Band gap and elastic constant C11 of crystals of space group R3m that contain selenium

For this table we took 15 crystals of space group R3m that contain selenium and ran rVV10 calculations in the unnamed plane-wave code to get their band gap and elastic constant C11. We did not compute the mean atomic mass. We just read it off the chemical formula.

```
crystal    mean atomic mass (u)  band gap (eV)  C11 (GPa)
SeCO                         36            3.6      13.07
WSe2                        114            0.9     176.24
Al2TeSe                      65            0.8      77.15
MoSe2                        85            0.8     161.94
ScSbTe2Se                   100            0.8      70.97
ZnPbTeSe                    120            0.7      53.99
GeSe                         76            0.5      91.59
Ge4SeS3                      58            0.5      92.39
Ge4Se3S                      70            0.4      90.35
Sc2TeSe2                     75            0.4      88.29
InSbSe3                      95            0.4      72.87
BiSbTeSe2                   123            0.3      76.49
Sb2TeSe2                    106            0.3      81.89
Ga2TeSe                      87            0.2      74.36
ReSeS                        99            0.0      96.26
```

The highest elastic constant C11 in the table belonged to WSe2 (176.24 GPa), and the lowest elastic constant C11 belonged to SeCO (13.07 GPa). The band gaps and elastic constants C11 in the table did not line up in any clear way.

The calculations said nothing about whether all of these crystals can be made. A few of them exist only on paper.